## Bulk modulus, formation energy and shear modulus for a set of crystals that contain antimony

For 9 crystals that contain antimony, the bulk modulus, formation energy and shear modulus were calculated in MACE at the MACE-MPA-0 level and are listed below.

| crystal | structure | bulk modulus (GPa) | formation energy (eV/atom) | shear modulus (GPa) |
|---|---|---|---|---|
| Sb7As | R3m | 36.13 | 0.01 | 14.0 |
| Mg2Ge2Sb3P | C2 | 45.26 | -0.11 | 13.1 |
| WMoSbAsP2 | Pm | 135.25 | -0.13 | 68.6 |
| AlGaIn2Sb4 | Pmm2 | 45.64 | -0.14 | 20.7 |
| Al3GaGeSb2Te | Cm | 50.69 | -0.16 | 23.8 |
| GaAlSb2 | Pmc2_1 | 51.14 | -0.17 | 25.8 |
| Al2Ni12BiSb | Fmm2 | 164.13 | -0.19 | 56.1 |
| Mn2CoNiSb2 | R3m | 109.13 | -0.20 | 61.7 |
| MgSb2O6 | P-42_1m | 142.12 | -1.80 | 74.9 |

Bulk modulus ranges from 36.13 GPa for Sb7As up to 164.13 GPa for Al2Ni12BiSb. Bulk modulus and shear modulus tend to rise together here, with some exceptions. One exception: Al2Ni12BiSb has the higher bulk modulus (164.13 GPa against 135.25 GPa for WMoSbAsP2), yet its shear modulus (56.1 GPa) is lower than that of WMoSbAsP2 (68.6 GPa).

Whether every crystal listed here can actually be made is not something these calculations establish. Some of them exist only on paper.